Calculated surface energy and work function of films with (010) faces that contain silicon

I have now computed surface energy and work function for 16 films with (010) faces that contain silicon with PBE, running VASP 6.6.1, and the results are collected in the following table.

```
crystal           crystal structure    film  surface energy (J/m²)  work function (eV)
PtSi(010)                      Pnma   7.3 Å                  1.419                4.87
VCoSi(010)                     Pnma   7.1 Å                  2.979                4.69
Si5SnC2(010)                     Cm   7.1 Å                  1.121                4.68
PtIrSi2(010)                 Pmc2_1  12.2 Å                  2.075                4.68
Ni2SiGe(010)                 Pmn2_1  16.0 Å                  1.640                4.64
Ni3Pd2PtSi3(010)               Amm2   5.3 Å                  1.639                4.62
PdPtSiGe(010)                P2_1/m   7.2 Å                  1.208                4.62
Pt2SiGe(010)                 Pmc2_1  18.2 Å                  1.582                4.61
CoNiSiGe(010)                P2_1/m   6.5 Å                  1.751                4.61
HfTiSi4(010)                   Amm2   7.2 Å                  1.916                4.53
MoSiGe(010)                    Cmmm   4.0 Å                  1.724                4.47
ScNbSi4(010)                   Amm2   7.3 Å                  1.701                4.47
VW3Si8(010)                    Immm   3.9 Å                  2.318                4.46
W2Si3Ge(010)                   Amm2   6.9 Å                  2.053                4.34
ZrTiSi2(010)                 P2_1/m   5.6 Å                  1.797                3.90
YbZrSi2(010)                   Amm2   6.1 Å                  1.540                3.69
```

The work function ranges from 3.69 eV for YbZrSi2(010) to 4.87 eV for PtSi(010). I looked for a trend between surface energy and work function but found none that is clear in these data. For the 5 entries that contain platinum, I get a mean work function of 4.68 eV. The other crystals give a mean of 4.41 eV.